For 13 crystals that contain oxygen, the density of states near the Fermi level and degree of spin polarisation near the Fermi level were calculated with LDA using CP2K, and the results are collected below. Crystal structures were taken from earlier PBEsol relaxations. The listed mean atomic mass derives from composition alone, not from the calculations.

```json
[
  {"crystal": "Fe2SnPbO6", "structure": "Fm-3m", "DOS within 0.2 eV of the Fermi level (states/eV per atom)": 0.4, "degree of spin polarisation (%)": 6.39, "mean atomic mass (u)": 53.36},
  {"crystal": "La2NiGeO6", "structure": "P4/mmm", "DOS within 0.2 eV of the Fermi level (states/eV per atom)": 0.1, "degree of spin polarisation (%)": 29.28, "mean atomic mass (u)": 50.51},
  {"crystal": "LaCrAsO", "structure": "P4/nmm", "DOS within 0.2 eV of the Fermi level (states/eV per atom)": 0.3, "degree of spin polarisation (%)": 31.49, "mean atomic mass (u)": 70.46},
  {"crystal": "NiSbO3", "structure": "R3c", "DOS within 0.2 eV of the Fermi level (states/eV per atom)": 0.5, "degree of spin polarisation (%)": 38.24, "mean atomic mass (u)": 45.69},
  {"crystal": "TiIn3O6", "structure": "R3", "DOS within 0.2 eV of the Fermi level (states/eV per atom)": 0.3, "degree of spin polarisation (%)": 38.64, "mean atomic mass (u)": 48.83},
  {"crystal": "LaFeO3", "structure": "cubic perovskite", "DOS within 0.2 eV of the Fermi level (states/eV per atom)": 0.4, "degree of spin polarisation (%)": 54.58, "mean atomic mass (u)": 48.55},
  {"crystal": "BiFeO3", "structure": "R3m", "DOS within 0.2 eV of the Fermi level (states/eV per atom)": 0.5, "degree of spin polarisation (%)": 55.68, "mean atomic mass (u)": 62.56},
  {"crystal": "La2AlFeO6", "structure": "P4/mmm", "DOS within 0.2 eV of the Fermi level (states/eV per atom)": 0.3, "degree of spin polarisation (%)": 56.73, "mean atomic mass (u)": 45.66},
  {"crystal": "LaMnPO", "structure": "P4/nmm", "DOS within 0.2 eV of the Fermi level (states/eV per atom)": 0.6, "degree of spin polarisation (%)": 72.53, "mean atomic mass (u)": 60.21},
  {"crystal": "MnCoO3", "structure": "R-3", "DOS within 0.2 eV of the Fermi level (states/eV per atom)": 0.7, "degree of spin polarisation (%)": 81.91, "mean atomic mass (u)": 32.37},
  {"crystal": "Y2Cr2S3O3", "structure": "P-4m2", "DOS within 0.2 eV of the Fermi level (states/eV per atom)": 0.4, "degree of spin polarisation (%)": 92.68, "mean atomic mass (u)": 42.60},
  {"crystal": "CoH2O2", "structure": "Cm", "DOS within 0.2 eV of the Fermi level (states/eV per atom)": 0.5, "degree of spin polarisation (%)": 99.52, "mean atomic mass (u)": 18.59},
  {"crystal": "MgCuGeSnO6", "structure": "R3", "DOS within 0.2 eV of the Fermi level (states/eV per atom)": 0.4, "degree of spin polarisation (%)": 100.00, "mean atomic mass (u)": 37.52}
]
```

- Values of degree of spin polarisation near the Fermi level range from 6.39 % for Fe2SnPbO6 to 100.00 % for MgCuGeSnO6.
- The mean atomic mass is usually lower where the degree of spin polarisation near the Fermi level is higher.
- Compared with NiSbO3, LaMnPO has a higher degree of spin polarisation near the Fermi level (72.53 % versus 38.24 %) and yet a higher mean atomic mass (60.21 u versus 45.69 u).